**Calculated surface energy and mean nearest-neighbour distance for films that contain iron**

This brief covers 15 films that contain iron. The surface energy and mean nearest-neighbour distance in the table come from my SevenNet-0 calculations in SevenNet.

| crystal | crystal structure | film | surface energy (J/m²) | mean nearest-neighbour distance (Å) |
|---|---|---|---|---|
| FeSb2(010) | Pnnm | 6.4 Å | 0.92 | 2.52 |
| RbFe2As2(101) | I4/mmm | 3.6 Å | 0.92 | 2.45 |
| FeHgPt2(110) | P4/mmm | 4.1 Å | 0.83 | 2.60 |
| FeS2(100) | Pnnm | 11.0 Å | 1.75 | 2.17 |
| Fe2Co(100) | Fmmm | 7.0 Å | 2.07 | 2.43 |
| FeCo(110) | CsCl type | 6.0 Å | 2.10 | 2.42 |
| Cr3Fe4(100) | C2/m | 8.3 Å | 2.41 | 2.29 |
| Fe3Sn(110) | Fm-3m | 8.4 Å | 1.10 | 2.50 |
| FeCoNi2B2(110) | Fmm2 | 7.3 Å | 2.14 | 2.02 |
| FePd(10-10) | R-3m | 5.4 Å | 1.93 | 2.51 |
| Fe3Ni4(001) | C2/m | 17.4 Å | 1.46 | 2.40 |
| Fe2PdPt(110) | Pmmm | 4.3 Å | 1.25 | 2.49 |
| Fe5Ni(010) | Cmmm | 3.9 Å | 1.47 | 2.32 |
| Fe2B(101) | I4/mcm | 8.0 Å | 2.79 | 2.06 |
| FeNi3(100) | Pmmn | 4.1 Å | 1.87 | 2.42 |

On the whole, a higher surface energy mostly comes with a smaller mean nearest-neighbour distance here. Fe2Co(100) and Fe5Ni(010) do not fit the tendency. With 2.07 J/m² against 1.47 J/m², Fe2Co(100) has the higher surface energy, while its mean nearest-neighbour distance of 2.43 Å is larger than the 2.32 Å of Fe5Ni(010). For surface energy, the range runs from 0.83 J/m² for FeHgPt2(110) up to 2.79 J/m² for Fe2B(101). Mean surface energy: 2.10 J/m² for the 3 crystals that contain cobalt, 1.56 J/m² for all others.